Values of maximum atomic spin moment and maximum gap near the Fermi level are given for 8 point defects in crystals that contain aluminium. All were calculated with LDA in GPAW. All structures had been relaxed with r2SCAN before these calculations.

| crystal | crystal structure | defect | max. spin moment of an atom (μB) | max. gap near the Fermi level (eV) |
|---|---|---|---|---|
| LuAl2BiO6 | R3 | Sn-doped, cell of 40 atoms | 0.262 | 1.4 |
| LuAlO3 | R3c | 25% Cd | 0.081 | 3.8 |
| AlGaO3 | R32 | 25% Zn | 0.112 | 3.5 |
| Al5As2P3 | I-4m2 | As vacancy, cell of 49 atoms | 0.044 | 0.7 |
| ZnAl4CdO8 | F-43m | Al vacancy, cell of 27 atoms | 0.308 | 2.8 |
| Al5InN6 | Cm | Al vacancy (site 1 of 5), cell of 35 atoms | 0.215 | 2.1 |
| Al2O3 | R-3 | N-doped, cell of 40 atoms | 0.265 | 4.3 |
| AlGa3O6 | R3 | Hg-doped, cell of 40 atoms | 0.178 | 2.3 |

In this set, the maximum gap near the Fermi level shows no clear dependence on the maximum atomic spin moment. The largest maximum atomic spin moment in the table belongs to the Al vacancy in ZnAl4CdO8 (0.308 μB), the smallest maximum atomic spin moment to the As vacancy in Al5As2P3 (0.044 μB).